Survey of volume per atom and formation energy across crystals of space group P3m1

Calculations with LAK in VASP provided the volume per atom and formation energy of 17 crystals of space group P3m1, which are presented in the following table.

```
crystal	volume per atom (Å³)	formation energy (eV/atom)
LuScO3	12.3	-3.77
GdScO3	13.1	-3.70
CaZnO2	15.1	-2.35
ScGaN2	13.3	-1.20
ScAlInN3	11.0	-1.01
AlGaAsN	16.6	-0.40
AlGaSbAs	27.3	-0.32
TaWN	13.0	-0.28
Hg2AsCl	32.6	-0.14
InB2PN2	11.4	-0.13
VSiC2	11.1	-0.10
Ga3SbPN	20.8	-0.09
In2BAsP2	22.8	0.02
InBSbP	22.8	0.03
TiMoSiC3	12.4	0.08
HfSi2C3	12.9	0.16
AlWAsC	16.4	0.34
```

No consistent tendency in the volume per atom can be read from the formation energy for this set of crystals. The volume per atom ranges from 11.0 Å³ for ScAlInN3 to 32.6 Å³ for Hg2AsCl. Averaged over the 5 crystals that contain arsenic, the volume per atom is 23.1 Å³. The remaining crystals average 14.1 Å³.

Calculations of this kind do not establish whether all of these crystals can be made, and some of them exist only on paper.